Using VASP 6.6.1 with HSE06, the band gaps were calculated for 17 crystals that contain iodine, and the results are collected below. The structures used here are those obtained from an earlier relaxation with PBEsol. The values of mean atomic mass derive from the composition, not from the calculations.

| crystal | structure | mean atomic mass (u) | band gap (eV) |
|---|---|---|---|
| PtI2 | P2_1/c | 149.63 | 1.88 |
| CsRbPb2I6 | P4/mmm | 139.42 | 1.87 |
| LaI | NiAs type | 132.91 | 0.00 |
| SbI3 | P6_3 | 125.62 | 1.40 |
| CsPbIBr2 | Imma | 125.36 | 1.96 |
| Cs3I2Br | P4/mmm | 122.07 | 4.99 |
| PbIF | P4/nmm | 117.70 | 2.77 |
| LiTlI2 | P4/mmm | 116.28 | 2.19 |
| LuCuPI | P3m1 | 99.10 | 2.37 |
| Ba2CuIO2 | R-3m | 82.85 | 3.76 |
| SrIF | P4/nmm | 77.84 | 5.54 |
| SrIF | P6_3/mmc | 77.84 | 4.80 |
| FePI | Pmn2_1 | 71.24 | 1.26 |
| NaSr2SiI | P4mm | 70.64 | 0.28 |
| CaMgAsI | Pmm2 | 66.55 | 1.82 |
| MgZnPI | P3m1 | 61.89 | 1.73 |
| NaCuI2O6 | Pc | 43.63 | 2.25 |

For these crystals, band gap and mean atomic mass vary largely independently of one another. The 3 crystals that contain fluorine have a mean band gap of 4.37 eV, compared with 1.98 eV for the rest. In terms of band gap, SrIF (P4/nmm) (5.54 eV) and LaI (0.00 eV) mark the two ends of the range.